Volume per atom and birefringence for a set of crystals that contain barium

The entries in the table are the volume per atom and birefringence of 10 crystals that contain barium, computed with PBEsol in the unnamed code.

| crystal | volume per atom (Å³) | birefringence, extraordinary less ordinary index |
|---|---|---|
| BaSrZrSnO6 (P4/nmm) | 13.98 | -0.001 |
| BaPb3O4 (I4mm) | 20.44 | -0.201 |
| Ba3SrO4 (Pm-3m) | 19.81 | 0.000 |
| BaSrCa2Nb2O9 (P-3m1) | 15.45 | -0.200 |
| BaSrTe2 (R-3m) | 38.86 | 0.007 |
| BaZr2PbO6 (I-42m) | 14.25 | 0.033 |
| Ba2TaAsO6 (Fm-3m) | 14.05 | 0.000 |
| Ba2TiSiO6 (Fm-3m) | 11.55 | 0.000 |
| BaCaScTaO6 (F-43m) | 13.25 | 0.000 |
| Ba2Al3GaO8 (P3) | 14.99 | 0.003 |

Of the crystals listed, BaZr2PbO6 has the highest birefringence, 0.033, and BaPb3O4 the lowest, -0.201. No clear trend links the volume per atom to the birefringence among the entries listed.